## Crystals that contain oxygen: effective electron mass, minimum direct gap and density

Calculated values (PBE, SIESTA) of the effective electron mass, minimum direct gap and density are listed for 18 crystals that contain oxygen.

```
crystal	electron mass (mₑ)	minimum direct gap (eV)	density (g/cm³)
Y2ZrO5 (C2/c)	2.44	4.30	4.993
HfMoO5 (C2)	2.10	1.86	6.677
LaScAl2O6 (I-42m)	1.37	3.04	5.290
NaLiIr2O4 (P2/m)	1.21	1.40	9.157
Si3CO8 (Fmm2)	0.87	5.72	1.938
Sr2SeSO6 (Pm)	0.81	3.50	4.113
Li2ZrO3 (C2/c)	0.76	3.84	4.061
HfO2 (rutile)	0.74	3.80	9.097
Li2Si2O5 (Ccc2)	0.57	5.24	2.340
LiSiBO4 (I-4)	0.57	6.92	2.684
TaO2F (P4_2/mmc)	0.54	2.45	6.287
BaSrZr2O6 (Fm-3m)	0.49	3.12	5.617
HfSnO4 (P2/c)	0.42	2.81	7.925
YAlO3 (P6_3/mmc)	0.40	3.88	4.504
TaNbAg2O6 (P4/m)	0.40	1.31	7.760
Ba2ZnO3 (C2/c)	0.35	2.80	5.969
PbZrO3 (cubic perovskite)	0.28	2.42	7.813
SiGeSn2O8 (I-4)	0.16	0.87	6.067
```

Crystals with a higher density mostly have a smaller minimum direct gap. This does not hold for HfO2 and SiGeSn2O8. The density of HfO2, 9.097 g/cm³, exceeds the 6.067 g/cm³ of SiGeSn2O8, but the minimum direct gap of HfO2 is larger: 3.80 eV against 0.87 eV. Likewise, HfSnO4 has a higher density than HfMoO5 (7.925 g/cm³ compared with 6.677 g/cm³), whereas its minimum direct gap is larger (2.81 eV compared with 1.86 eV). The density is highest for NaLiIr2O4 (9.157 g/cm³) and lowest for Si3CO8 (1.938 g/cm³). Measured volumes are usually slightly smaller than those from PBE, so the calculated densities are slightly too low.